## The elastic constant C11 and mean nearest-neighbour distance of crystals that contain magnesium

For 16 crystals that contain magnesium, the elastic constant C11 and mean nearest-neighbour distance given below were calculated with PET-MAD-S 1.6 using UPET 0.3.1.

```
crystal,structure,C11 (GPa),mean nearest-neighbour distance (Å)
K2Mg3Ga3,R3m,32.25,3.09
BaYMg4,P-6m2,52.90,3.28
Li4MgHg2Ge,R3m,75.34,2.77
Mg2CdBi2,P-3m1,58.88,2.98
Li2MgGa,P6_3/mmc,73.71,2.68
Mg3TeS2,P31m,75.13,2.50
BaSrMg4Sb4,P-3m1,71.76,3.00
Mg2TlCd,F-43m,20.59,3.13
Mg2Zn3BeTe6,P3m1,73.51,2.62
KMgF3,cubic perovskite,157.66,2.15
Li2MgGe2Sn,R3m,80.56,2.67
SrMgBr4,R-3m,30.45,2.83
Mg6TeSe3S2,P3m1,73.48,2.53
MgPb2TeSe2,I4/mmm,81.50,2.93
CaMg2Pb,P4/mmm,26.45,3.23
Mg4AlSb,R-3m,82.75,2.80
```

The mean nearest-neighbour distance ranges from 2.15 Å for KMgF3 to 3.28 Å for BaYMg4. As the mean nearest-neighbour distance increases, the elastic constant C11 tends to decrease. MgPb2TeSe2 has a larger mean nearest-neighbour distance than Mg6TeSe3S2 (2.93 Å against 2.53 Å), yet its elastic constant C11 is higher, at 81.50 GPa against 73.48 GPa.